Films that contain zirconium compared by mean nearest-neighbour distance and surface energy

The values below are calculated with SevenNet-l3i5+D3(BJ) in SevenNet 0.13.0 and cover the mean nearest-neighbour distance and surface energy of 6 films that contain zirconium.

| crystal | crystal structure | film | mean nearest-neighbour distance (Å) | surface energy (J/m²) |
|---|---|---|---|---|
| ZrZnO3(11-20) | R3c | 7.9 Å | 1.99 | 1.361 |
| ZrTiO4(100) | C2 | 4.9 Å | 1.88 | 0.883 |
| ZrPtSn(110) | half-Heusler | 6.8 Å | 2.70 | 1.655 |
| ZrO2(001) | P2_1/c | 7.8 Å | 2.02 | 1.526 |
| ZrHfO4(010) | Pc | 15.1 Å | 2.08 | 2.034 |
| ZrSi3O8(100) | Cmmm | 9.1 Å | 1.78 | 1.443 |

ZrHfO4(010) has the highest surface energy in the table (2.034 J/m²), and ZrTiO4(100) has the lowest surface energy (0.883 J/m²). The mean nearest-neighbour distance mostly increases along with the surface energy: a higher surface energy usually comes with a larger mean nearest-neighbour distance. The tendency does not hold for ZrHfO4(010) and ZrPtSn(110). With a surface energy of 2.034 J/m², ZrHfO4(010) exceeds ZrPtSn(110) (1.655 J/m²) in this respect, but its mean nearest-neighbour distance of 2.08 Å is smaller than that of ZrPtSn(110), which is 2.70 Å.